Volume per atom and density across crystals that contain rubidium

Here are 7 crystals that contain rubidium. We calculated their volume per atom and density with PET-MAD-S 1.6, using UPET. One thing to keep in mind. These calculations do not tell us whether every one of these crystals can be made. Some exist only on paper.

```json
[
  {"crystal": "RbScS2 (R-3m)", "volume per atom (Å³)": 24.361, "density (g/cm³)": 3.3},
  {"crystal": "RbGeIBr2 (P4/mmm)", "volume per atom (Å³)": 35.798, "density (g/cm³)": 4.1},
  {"crystal": "Rb2O (rutile)", "volume per atom (Å³)": 30.049, "density (g/cm³)": 3.4},
  {"crystal": "CsRbBa2I6 (Pmn2_1)", "volume per atom (Å³)": 48.792, "density (g/cm³)": 4.3},
  {"crystal": "RbKMg4As2S2 (C222)", "volume per atom (Å³)": 29.863, "density (g/cm³)": 2.4},
  {"crystal": "Rb2KScH6 (Fm-3m)", "volume per atom (Å³)": 18.480, "density (g/cm³)": 2.3},
  {"crystal": "Rb3KCl2F2 (Pm)", "volume per atom (Å³)": 30.644, "density (g/cm³)": 2.7}
]
```

Now compare the density with the volume per atom. A higher density mostly comes with a larger volume per atom. The trend isn't perfect. Compare RbScS2 with RbKMg4As2S2. Density: 3.3 g/cm³ and 2.4 g/cm³. Volume per atom: 24.361 Å³ and 29.863 Å³. So RbScS2 has the higher density, but its volume per atom is smaller. Here is the rule. Divide the mean atomic mass by the volume per atom. With u and Å³, multiply the result by 1.6605. That gives the density in g/cm³. Which crystal has the highest density? That's CsRbBa2I6, at 4.3 g/cm³. The lowest belongs to Rb2KScH6, at 2.3 g/cm³. Average the density over the 3 crystals that contain potassium. You get 2.5 g/cm³. Over the rest, 3.8 g/cm³.